Computed degree of spin polarisation near the Fermi level, density of states near the Fermi level and net spin moment per atom in crystals that contain nickel

We calculated the degree of spin polarisation near the Fermi level, density of states near the Fermi level and net spin moment per atom of 8 crystals that contain nickel with PBE in Quantum ESPRESSO 7.5 and give the results in the table. The crystal structures were relaxed beforehand with PBEsol, a different method from the one used for these values. The mean atomic mass is not a calculated result. It follows directly from the formula.

```
crystal        structure  mean atomic mass (u)  degree of spin polarisation (%)  DOS within 0.2 eV of the Fermi level (states/eV per atom)  net moment per atom (μB)
Fe2CoNi             P2/m                    57                            52.73                                                      0.900                      1.80
Fe2Co3Ni3           P4mm                    58                            58.22                                                      0.762                      1.51
Co2NiAg              R3m                    71                            66.05                                                      0.916                      0.99
CoNiPt              Imm2                   104                            61.24                                                      0.916                      0.97
Mn2CoNiGe2         P-6m2                    62                            17.99                                                      0.741                      0.96
Fe3Ni3Sn2          P-6m2                    73                            42.18                                                      0.844                      0.91
CoNiPt2            I-4m2                   127                            59.52                                                      1.145                      0.82
NiReGe      half-Heusler                   106                            35.42                                                      1.512                      0.43
```

The largest net spin moment per atom in the set belongs to Fe2CoNi at 1.80 μB, the smallest to NiReGe at 0.43 μB. As a tendency, the crystals with the higher mean atomic masses are those with the smaller net spin moments per atom, with some exceptions. One case against the tendency: Co2NiAg has a mean atomic mass of 71 u and Mn2CoNiGe2 one of 62 u, but the net spin moment per atom of Co2NiAg (0.99 μB) is larger than that of Mn2CoNiGe2 (0.96 μB). Taking only the 3 crystals that contain iron, the mean net spin moment per atom comes to 1.41 μB, against 0.83 μB for the remaining ones.